**Calculated band gaps of crystals that contain nitrogen**

Calculations with DSH in VASP 6.6.1 yield the band gaps of the 8 crystals that contain nitrogen in the table. Structural relaxation had been carried out separately, with HSE06. The mean atomic mass comes from the formula, not from the calculations.

| crystal | mean atomic mass (u) | band gap (eV) |
|---|---|---|
| InBN2 (R3m) | 38.41 | 2.076 |
| BaZrN2 (P4/nmm) | 64.14 | 2.355 |
| InAlN2 (P3m1) | 42.45 | 2.413 |
| Ga3AsN2 (Cmc2_1) | 52.02 | 2.467 |
| Ga3PN2 (Cmc2_1) | 44.69 | 3.103 |
| ScBN2 (R3m) | 20.95 | 3.942 |
| GaBN2 (R3m) | 27.14 | 4.701 |
| AlBN2 (R3m) | 16.45 | 5.188 |

At the extremes of band gap stand AlBN2 with 5.188 eV and InBN2 with 2.076 eV. As a tendency, crystals whose band gap is larger have a lower mean atomic mass.

A counterexample is Ga3AsN2, whose band gap of 2.467 eV is larger than the 2.076 eV of InBN2, while its mean atomic mass, 52.02 u, is higher than the 38.41 u found for InBN2. The 4 crystals that contain boron have a mean band gap of 3.977 eV, the others one of 2.585 eV.